Fermi velocity and density of states near the Fermi level of crystals of space group P4/mmm

For 11 crystals of space group P4/mmm, we calculated the Fermi velocity and density of states near the Fermi level. The calculations used PBE and were carried out in Quantum ESPRESSO. These calculations start from structures relaxed with PBEsol. The calculations did not produce the mean atomic mass. It follows from the formula of each crystal.

| crystal | mean Fermi velocity (×10⁵ m/s) | mean atomic mass (u) | DOS within 0.2 eV of the Fermi level (states/eV per atom) |
|---|---|---|---|
| ZrTiN2 | 7.45 | 42 | 0.41 |
| TiAlCo2 | 2.77 | 48 | 0.70 |
| ZnCo2Ni | 2.40 | 60 | 1.24 |
| V2FeRu | 2.27 | 65 | 1.19 |
| Ti2CuRu | 2.70 | 65 | 0.95 |
| NiCu2Ag | 4.89 | 73 | 0.50 |
| ZnHgS2 | 6.72 | 83 | 0.27 |
| Cu2AgRh | 4.58 | 84 | 0.60 |
| ZnPbSeS | 7.19 | 96 | 0.21 |
| NaBi | 10.60 | 116 | 0.36 |
| PbBi | 11.52 | 208 | 0.51 |

Look down the table, and a pattern appears. A higher Fermi velocity generally goes with a lower density of states near the Fermi level. PbBi and ZnHgS2 break the pattern. The Fermi velocity of PbBi, 11.52 ×10⁵ m/s, is higher than the 6.72 ×10⁵ m/s of ZnHgS2. Even so, its density of states near the Fermi level is higher: 0.51 states/eV per atom against 0.27 states/eV per atom. The Fermi velocity spans a range from 2.27 ×10⁵ m/s for V2FeRu to 11.52 ×10⁵ m/s for PbBi.